### Computed density of states at the Fermi level, entropy at 298 K, lattice parameter a and product of resistivity and mean free path for crystals with the fcc structure

Calculated values of the density of states at the Fermi level, entropy at 298 K, lattice parameter a and product of resistivity and mean free path for 10 crystals with the fcc structure are summarized below. The calculations used PBEsol as implemented in VASP.

| crystal | DOS at the Fermi level (states/eV per atom) | entropy at 298 K (J/(K·mol of atoms)) | a (Å) | resistivity × mean free path (×10⁻¹⁶ Ω m²) |
|---|---|---|---|---|
| Al | 0.4 | 26.9 | 4.0145 | 5.01 |
| Rh | 1.2 | 30.8 | 3.7790 | 3.21 |
| Cu | 0.3 | 31.2 | 3.5668 | 6.54 |
| Ti | 1.6 | 34.7 | 4.0525 | 5.23 |
| Ir | 0.9 | 35.2 | 3.8331 | 3.68 |
| Pd | 2.4 | 36.1 | 3.8726 | 4.03 |
| Pt | 1.9 | 40.9 | 3.9169 | 3.43 |
| Ag | 0.3 | 41.3 | 4.0526 | 8.36 |
| Au | 0.3 | 48.1 | 4.0806 | 8.35 |
| Hf | 1.4 | 48.4 | 4.4146 | 5.87 |

The values of the entropy at 298 K span a range between Al, at 26.9 J/(K·mol of atoms), and Hf, at 48.4 J/(K·mol of atoms). The entropy at 298 K and the lattice parameter a broadly rise together: a higher entropy at 298 K usually goes with a larger lattice parameter a. Ir runs against this trend. Its entropy at 298 K is higher than that of Al (35.2 J/(K·mol of atoms) against 26.9 J/(K·mol of atoms)), yet its lattice parameter a is smaller (3.8331 Å against 4.0145 Å).